### Calculated band gap, electron affinity and ionisation energy of films that contain silicon

GPAW calculations at the HSE06@PBE level were carried out for 13 films that contain silicon, and the resulting band gap, electron affinity and ionisation energy are tabulated below. The calculations were performed on structures previously relaxed at the PBE level.

| crystal | crystal structure | film | band gap (eV) | electron affinity (eV) | ionisation energy (eV) |
|---|---|---|---|---|---|
| BaSiN2(001) | Cmce | 7.7 Å | 2.689 | 1.11 | 3.8 |
| SiGe5(11-20) | P3m1 | 8.1 Å, H-capped | 1.637 | 3.24 | 4.9 |
| Si5Sn(11-20) | P3m1 | 4.0 Å, H-capped | 2.742 | 2.76 | 5.5 |
| MgSiN2(11-20) | P3m1 | 4.7 Å | 2.773 | 3.28 | 6.0 |
| SnSiO4(010) | Cmmm | 13.0 Å | 3.069 | 5.55 | 8.6 |
| Si7Ge(010) | Cmm2 | 9.5 Å, H-capped | 1.306 | 3.58 | 4.9 |
| Si3Ge(11-20) | R3m | 7.8 Å, H-capped | 1.842 | 3.21 | 5.1 |
| SiGe(001) | Pmma | 16.8 Å, H-capped | 1.424 | 3.52 | 4.9 |
| SiSnC2(10-10) | P6_3mc | 5.8 Å | 1.074 | 4.02 | 5.1 |
| MgSiSb2(010) | Pna2_1 | 4.5 Å | 1.414 | 3.98 | 5.4 |
| Si2GeN4(010) | P2_1/m | 6.0 Å | 2.797 | 4.23 | 7.0 |
| LaNbSi2O8(100) | I-4m2 | 3.5 Å | 3.410 | 4.49 | 7.9 |
| HfSiO4(001) | P2_1/c | 7.5 Å | 4.931 | 2.14 | 7.1 |

Where the band gap is larger, the ionisation energy is, as a rule, higher too. An exception is formed by BaSiN2(001) and SiSnC2(10-10): the band gap of BaSiN2(001) (2.689 eV) is larger than that of SiSnC2(10-10) (1.074 eV), yet its ionisation energy (3.8 eV) is lower than that of SiSnC2(10-10) (5.1 eV). The largest band gap in the table is found for HfSiO4(001) (4.931 eV), the smallest for SiSnC2(10-10) (1.074 eV).